### Computed volume per atom, maximum atomic spin moment and formation energy of crystals of space group R32

We run VASP 6.6.1 with PBE+U on 9 crystals of space group R32 and report their calculated volume per atom, maximum atomic spin moment and formation energy in the table.

| crystal | volume per atom (Å³) | max. spin moment of an atom (μB) | formation energy (eV/atom) |
|---|---|---|---|
| SrCo2Re2O7 | 19.75 | 2.5 | -1.542 |
| BaV2Sb2O7 | 19.66 | 1.8 | -2.290 |
| BaFe2Sb2O7 | 19.20 | 4.2 | -2.022 |
| GdGa9Co3 | 16.31 | 6.9 | -0.362 |
| CaMn2B2O7 | 14.95 | 4.1 | -2.517 |
| Sr7MnIr2O12 | 14.74 | 4.5 | -2.555 |
| Sr6FeNi3O12 | 13.26 | 4.2 | -2.265 |
| Ba3CaMn4O12 | 12.34 | 3.5 | -2.390 |
| YFe3B4O12 | 10.24 | 4.4 | -2.587 |

Where the volume per atom is larger, the formation energy is usually higher too. BaV2Sb2O7 and GdGa9Co3 run against this tendency: BaV2Sb2O7 has the larger volume per atom of the two (19.66 Å³ against 16.31 Å³), yet its formation energy, -2.290 eV/atom, is lower than that of GdGa9Co3, -0.362 eV/atom. SrCo2Re2O7 shows the largest volume per atom in the table (19.75 Å³), while YFe3B4O12 shows the smallest (10.24 Å³).